Below are the volume per atom, formation energy and band gap of 6 crystals that contain rhodium. All values come from mBEEF calculations run in VASP 6.6.1.

```
crystal,structure,volume per atom (Å³),formation energy (eV/atom),band gap (eV)
TiRhAs,half-Heusler,16.438,-1.048,1.1
Al4Ni3Rh,P4/mmm,11.999,-0.889,0.0
ZrRhAs,half-Heusler,18.325,-1.198,1.5
Ta2Al3Rh,P6_3/mmc,14.929,-0.620,0.0
HfRhAs,half-Heusler,17.898,-1.129,0.5
Rh7W,Fm-3m,13.651,-0.130,0.0
```

Replacing one element down its group gives no steady trend in the band gap: TiRhAs 1.1 eV, ZrRhAs 1.5 eV, HfRhAs 0.5 eV. Crystals with a larger band gap tend to have a lower formation energy, though not without exception. Compare TiRhAs and HfRhAs: the band gap is 1.1 eV for TiRhAs and 0.5 eV for HfRhAs, so TiRhAs has the larger band gap. Its formation energy is nevertheless higher, at -1.048 eV/atom against -1.129 eV/atom. A mean band gap of 1.0 eV is found for the 3 crystals that contain arsenic. The other crystals average 0.0 eV.